The following table gives volume per atom, density and formation energy for 11 crystals that contain strontium, as calculated by VASP at the PBE level. Mean atomic masses are obtained from the formulas and are independent of the calculations.

```
crystal	structure	volume per atom (Å³)	density (g/cm³)	mean atomic mass (u)	formation energy (eV/atom)
SrAg4Au	P-6m2	22.167	8.940	119.3	-0.28
SrPd2	cubic Laves	20.816	7.989	100.2	-0.63
Sr2ZrIrO6	P4/mmm	13.652	6.747	55.5	-2.40
Sr2ZnBi2	Ibam	34.413	6.356	131.7	-0.70
Sr3Zr2HfO9	P-3m1	14.427	5.892	51.2	-3.31
BaSrTi2Te6	P-6m2	31.846	5.664	108.6	-1.00
Sr2NbInO6	Amm2	14.415	5.517	47.9	-2.56
Sr3TiRuO7	I4mm	13.253	5.469	43.6	-2.55
Sr2TiNbSe6	P4/mmm	26.108	5.024	79.0	-1.18
SrCaFe2O6	P4/mmm	11.127	5.005	33.5	-1.98
CsSrI2Cl	Pm	48.525	3.489	102.0	-1.95
```

The largest volume per atom in the table is that of CsSrI2Cl (48.525 Å³), the smallest that of SrCaFe2O6 (11.127 Å³). A higher mean atomic mass mostly goes with a larger volume per atom. SrAg4Au and CsSrI2Cl do not follow this tendency. The mean atomic mass of SrAg4Au is higher (119.3 u vs. 102.0 u), yet its volume per atom is smaller than that of CsSrI2Cl (22.167 Å³ vs. 48.525 Å³). Similar mean atomic mass does not imply similar volume per atom: SrPd2 has 100.2 u and 20.816 Å³, CsSrI2Cl has 102.0 u and 48.525 Å³.